VASP 6.6.1 calculations with PBEsol gave the density of states near the Fermi level, lattice parameter a, Fermi velocity and maximum zone-centre phonon frequency without LO shift of the 6 crystals with the fluorite structure that contain hydrogen tabulated below.

```
crystal  DOS within 0.2 eV of the Fermi level (states/eV per atom)  a (Å)  mean Fermi velocity (×10⁵ m/s)  max. phonon at Γ, no LO shift (cm⁻¹)
SmH2                                                          2.61   5.44                             0.4                                 972.2
TaH2                                                          0.36   4.50                             5.5                                1316.5
LaH2                                                          0.31   5.59                             5.1                                 963.5
AcH2                                                          0.30   5.84                             5.7                                 947.5
ScH2                                                          0.23   4.73                             5.7                                1210.2
YH2                                                           0.23   5.15                             6.3                                1120.4
```

Without exception, the order of maximum zone-centre phonon frequency without LO shift runs opposite to that of lattice parameter a. The lattice parameter a rises at every step down the group: ScH2 4.73 Å, YH2 5.15 Å, LaH2 5.59 Å.